### Numerical experiment: volume per atom, Grüneisen parameter and density of crystals of space group Pm-3m

PBEsol calculations in Quantum ESPRESSO 7.5 supplied the volume per atom, Grüneisen parameter and density of the 9 crystals of space group Pm-3m in the following table. The mean atomic mass is not a calculated result. It follows directly from the chemical formula.

```
crystal   volume per atom (Å³)  Grüneisen parameter at 300 K  density (g/cm³)  mean atomic mass (u)
Sc3InN4                  11.51                         1.871            5.511                 38.21
RbK3Br4                  36.23                         1.612            2.993                 65.30
Sc3SnB                   19.45                         1.286            4.514                 52.88
Sc4SeS3                  17.68                         1.945            4.167                 44.37
YTi3N4                   10.56                         2.375            5.673                 36.07
Ti3AlN4                   9.14                         1.885            5.147                 28.33
KNa3Br4                  28.68                         1.814            3.096                 53.46
ZrTi3N4                  10.03                         1.865            6.016                 36.36
Ca4Te3Se                 29.78                         1.619            4.336                 77.76
```

YTi3N4 shows the largest Grüneisen parameter in the table (2.375), Sc3SnB the smallest (1.286). On the whole, the Grüneisen parameter is smaller where the mean atomic mass is higher. A departure from this is found for Sc4SeS3 and ZrTi3N4. Although the mean atomic mass of Sc4SeS3 is higher (44.37 u versus 36.36 u), its Grüneisen parameter is larger (1.945 versus 1.865). A mean Grüneisen parameter of 2.042 is found for the 3 crystals that contain titanium, and of 1.691 for the rest.